This table holds calculated minimum direct gaps for 12 crystals of space group I-4m2, obtained with LDA in GPAW. Before these calculations, the crystal structures were relaxed with PBEsol. The mean atomic mass was derived from the formula rather than computed.

| crystal | minimum direct gap (eV) | mean atomic mass (u) |
|---|---|---|
| ZrTiSi2O8 | 2.581 | 27 |
| HfTiSi2O8 | 2.758 | 34 |
| Al2Ga5InN8 | 1.856 | 39 |
| HfSi2SnO8 | 2.816 | 40 |
| YNbO4 | 2.365 | 41 |
| Si5Sn | 0.216 | 43 |
| MgZn2SeS2 | 1.823 | 50 |
| BaSrCu4O4 | 1.650 | 54 |
| Ga2InP3 | 1.069 | 58 |
| Si3GeSn2 | 0.215 | 66 |
| Mg3Te2Se | 1.996 | 68 |
| Cd2HgS3 | 0.331 | 87 |

A larger minimum direct gap tended to go with a lower mean atomic mass. One exception was Mg3Te2Se: its minimum direct gap was larger than that of Si5Sn (1.996 eV against 0.216 eV), yet its mean atomic mass was higher (68 u against 43 u). The mean minimum direct gap was 2.434 eV for the 5 crystals that contain oxygen, against 1.072 eV for the rest. At the top of the range in minimum direct gap stood HfSi2SnO8 with 2.816 eV, and at the bottom Si3GeSn2 with 0.215 eV.